We ran SevenNet-l3i5 calculations in SevenNet for 10 crystals of three elements. The table gives the resulting elastic constant C33 and minimum optical phonon frequency for each of them.

\begin{tabular}{lrrr}
\hline
crystal & structure & C33 (GPa) & min. optical phonon at Γ (cm⁻¹) \\
\hline
Hf2Ta3C5 & R-3m & 490.6 & 66.94 \\
HfW2C3 & P-3m1 & 404.9 & 60.01 \\
Hf2NbO6 & P-3m1 & 335.3 & 72.39 \\
NbSF2 & P4/mmm & 319.1 & 103.56 \\
Zr4TiO10 & R-3m & 310.1 & -198.95 \\
Al4CuRu & I422 & 128.0 & 108.78 \\
Al4CuAg & P4/mmm & 94.2 & 101.99 \\
CdSnP2 & P-4m2 & 80.1 & 62.35 \\
ScCuTe2 & P3m1 & 79.0 & 60.28 \\
LiInS2 & I4\_1/amd & 63.5 & 51.37 \\
\hline
\end{tabular}

Sorting by minimum optical phonon frequency leaves the elastic constant C33 without a clear pattern. A nearly equal minimum optical phonon frequency, 60.01 cm⁻¹ for HfW2C3 and 60.28 cm⁻¹ for ScCuTe2, does not mean a similar elastic constant C33: here it is 404.9 GPa against 79.0 GPa. At the top of the range, the minimum optical phonon frequency of Al4CuRu is highest, at 108.78 cm⁻¹. At the bottom sits Zr4TiO10, with -198.95 cm⁻¹. If a phonon frequency in this table is negative, read it as imaginary. In that case the structure is not stable as it stands.